Crystals that contain selenium: Debye temperature, Poisson's ratio and density

The following table gives the Debye temperature, Poisson's ratio and density for 19 crystals that contain selenium. Every entry is the result of an LDA calculation performed with CP2K 2026.2.

| crystal | elastic Debye temperature (K) | Poisson's ratio | density (g/cm³) |
|---|---|---|---|
| Pb4TeSe2S (Pmmm) | 213.27 | 0.263 | 8.618 |
| HgSe (zinc blende) | 148.62 | 0.380 | 8.246 |
| Hg2TeSe (R3m) | 140.51 | 0.373 | 8.139 |
| Hg5Se2S3 (I-4m2) | 156.79 | 0.386 | 8.000 |
| CdPbSeS (R3m) | 198.31 | 0.350 | 7.650 |
| FeSe2 (Pnnm) | 498.80 | 0.200 | 7.532 |
| GeSn2Te2Se2 (C2/m) | 177.79 | 0.360 | 6.372 |
| Sb4Te4SeS (P2/m) | 213.16 | 0.247 | 6.347 |
| Sn4TeSe2S (Pmmm) | 237.39 | 0.291 | 6.300 |
| GeSn2TeSe3 (Cm) | 194.38 | 0.339 | 6.221 |
| Ge7TeSe6 (C2/m) | 344.12 | 0.195 | 6.082 |
| Cd2TeSe (P3m1) | 171.17 | 0.363 | 5.873 |
| GaAgSe2 (I-42d) | 217.80 | 0.361 | 5.859 |
| Sn6SeS5 (P-3m1) | 295.53 | 0.259 | 5.610 |
| Cd4TeSeS2 (Pm) | 196.14 | 0.363 | 5.494 |
| ZnSe (zinc blende) | 284.24 | 0.309 | 5.492 |
| Zn4TeSe2S (I-42m) | 285.34 | 0.305 | 5.405 |
| Cs2CdSeSO6 (R3m) | 266.90 | 0.310 | 5.120 |
| Zn4SeS3 (P-43m) | 342.81 | 0.311 | 4.660 |

Of the crystals in the table, Hg5Se2S3 has the highest Poisson's ratio, 0.386, and Ge7TeSe6 the lowest, 0.195. On the whole, crystals with a higher Debye temperature have a lower Poisson's ratio, although there are exceptions.

A counterexample: Zn4SeS3 (Debye temperature 342.81 K, Poisson's ratio 0.311) and Sb4Te4SeS (Debye temperature 213.16 K, Poisson's ratio 0.247). The Debye temperature of Zn4SeS3 is higher, yet its Poisson's ratio is higher. Similar Debye temperatures do not imply similar Poisson's ratios, as Ge7TeSe6 and Zn4SeS3 show: 344.12 K and 342.81 K in Debye temperature, but 0.195 and 0.311 in Poisson's ratio. Among the crystals that contain mercury, of which there are 3, the Poisson's ratio averages 0.380, while among the rest it averages 0.302.